**Calculated minimum direct gaps of crystals that contain tin**

Values: minimum direct gaps of 11 crystals that contain tin, obtained from HSE06 calculations run in VASP 6.6.1. Structures: relaxed with rVV10 before these calculations. Mean atomic mass comes from the formula, not from the calculations.

| crystal | mean atomic mass (u) | minimum direct gap (eV) |
|---|---|---|
| SnSb2Te4 (R-3m) | 124.7 | 0.3 |
| SnSe (Pnma) | 98.8 | 1.3 |
| Sn4TeSeS2 (Pm) | 93.2 | 1.2 |
| SnPbO2 (I-4m2) | 89.5 | 1.2 |
| GeSnSe2 (Pmn2_1) | 87.3 | 1.3 |
| GeSnSeS (Pm) | 75.6 | 1.4 |
| SnS (Pnma) | 75.4 | 1.6 |
| CdSn5S6 (Pm) | 74.9 | 1.3 |
| CdSn5O6 (Pm) | 66.8 | 2.2 |
| GeSnS2 (Pmn2_1) | 63.9 | 1.8 |
| GeSnS2 (Pmc2_1) | 63.9 | 1.9 |

The mean atomic mass mostly falls as the minimum direct gap rises: a larger minimum direct gap tends to come with a lower mean atomic mass. The trend fails for SnSe against SnPbO2. With the larger minimum direct gap (1.3 eV against 1.2 eV), SnSe has the higher mean atomic mass (98.8 u against 89.5 u). Of all entries, CdSn5O6 has the largest minimum direct gap, at 2.2 eV, while SnSb2Te4 has the smallest, at 0.3 eV.